### Calculated density, maximum zone-centre phonon frequency without LO shift, elastic constant C11 and band gap of crystals that contain arsenic

This section collects density, maximum zone-centre phonon frequency without LO shift, elastic constant C11 and band gap for 6 crystals that contain arsenic. The values are results of r2SCAN calculations carried out with the unnamed plane-wave code.

```
crystal             density (g/cm³)  max. phonon at Γ, no LO shift (cm⁻¹)  C11 (GPa)  band gap (eV)
ThAs (CsCl type)              10.48                                132.57        166            0.0
Co3As (Pm-3n)                  8.96                                300.64        312            0.0
Al2BiAs (P-4m2)                5.16                                349.75        111            0.6
In3AsP2 (P3m1)                 5.00                                327.16        115            0.6
RbSn2AsBr2 (P-6m2)             4.77                                158.87         39            0.0
Al4Sb3As (P-43m)               4.11                                357.33         92            1.2
```

Of all entries, RbSn2AsBr2 shows the lowest elastic constant C11, 39 GPa, and Co3As the highest, 312 GPa. When the crystals are compared pairwise, the one with the higher elastic constant C11 mostly has the higher density too. An exception is found in Co3As and ThAs. The elastic constant C11 is 312 GPa for Co3As and 166 GPa for ThAs, so Co3As has the higher elastic constant C11, while its density, 8.96 g/cm³, is lower than that of ThAs, 10.48 g/cm³.